# Crystals of space group Immm compared by maximum atomic spin moment, formation energy and mean nearest-neighbour distance

For 9 crystals of space group Immm, we calculated the maximum atomic spin moment, formation energy and mean nearest-neighbour distance with PBEsol in VASP, and the results are listed in the table. Unlike the other columns, the mean atomic mass needs no calculation, since the formula alone fixes it.

| crystal | max. spin moment of an atom (μB) | formation energy (eV/atom) | mean atomic mass (u) | mean nearest-neighbour distance (Å) |
|---|---|---|---|---|
| Al4Mo | 0.344 | 0.1522 | 41 | 2.53 |
| MnNi5PtRu | 3.403 | −0.0021 | 81 | 2.51 |
| Mn3Al4 | 2.473 | −0.0531 | 39 | 2.48 |
| Rb2VAsP | 1.751 | −0.1066 | 66 | 2.75 |
| VW2N3 | 1.347 | −0.4020 | 77 | 2.08 |
| Ru3SiO8 | 0.630 | −1.4941 | 38 | 1.85 |
| RuSi3O8 | 1.157 | −2.3058 | 26 | 1.79 |
| Mg2VO3 | 2.299 | −2.4384 | 25 | 2.08 |
| NbV3O8 | 1.332 | −2.5458 | 31 | 1.93 |

In most cases, going to a crystal with a higher formation energy also brings a larger mean nearest-neighbour distance. MnNi5PtRu and Rb2VAsP run against this: MnNi5PtRu has the higher formation energy (−0.0021 eV/atom against −0.1066 eV/atom), yet its mean nearest-neighbour distance is smaller (2.51 Å against 2.75 Å).

Ru3SiO8 and Mg2VO3 form another exception. Ru3SiO8 has the higher formation energy (−1.4941 eV/atom against −2.4384 eV/atom), yet its mean nearest-neighbour distance is smaller, with 1.85 Å compared with 2.08 Å for Mg2VO3. Of all the crystals listed, Rb2VAsP has the largest mean nearest-neighbour distance (2.75 Å) and RuSi3O8 the smallest (1.79 Å).